The maximum zone-centre phonon frequency without LO shift, mean nearest-neighbour distance, minimum optical phonon frequency and formation energy given here for 9 crystals of space group P6/mmm are calculated values, obtained with PBEsol in the unnamed plane-wave code.

```
crystal   max. phonon at Γ, no LO shift (cm⁻¹)  mean nearest-neighbour distance (Å)  min. optical phonon at Γ (cm⁻¹)  formation energy (eV/atom)
LaTiAl4                                 373.98                                2.746                           117.96                      -0.352
LaIr5                                   196.13                                2.709                            38.56                      -0.218
CeIr5                                   226.25                                2.690                           -27.59                      -0.277
LaIr3Ge2                                272.27                                2.627                            47.88                      -0.665
Al2Mo                                   418.52                                2.580                           -54.15                      -0.135
Mn3CdGe2                                333.56                                2.488                            34.83                       0.076
SrPt6B2                                 647.27                                2.240                            84.51                      -0.533
CeYCo6B4                                665.44                                2.201                            80.44                      -0.546
PdC6                                   1517.19                                1.574                          -104.44                       0.320
```

- The mean nearest-neighbour distance ranges from 1.574 Å for PdC6 to 2.746 Å for LaTiAl4.
- In most cases, the mean nearest-neighbour distance is smaller where the maximum zone-centre phonon frequency without LO shift is higher.
- One departure is seen for LaTiAl4, whose maximum zone-centre phonon frequency without LO shift of 373.98 cm⁻¹ is higher than the 226.25 cm⁻¹ of CeIr5, while its mean nearest-neighbour distance of 2.746 Å is larger than the 2.690 Å of CeIr5.

In the table, negative phonon frequencies denote imaginary frequencies, which indicate that the structure is not stable in this form.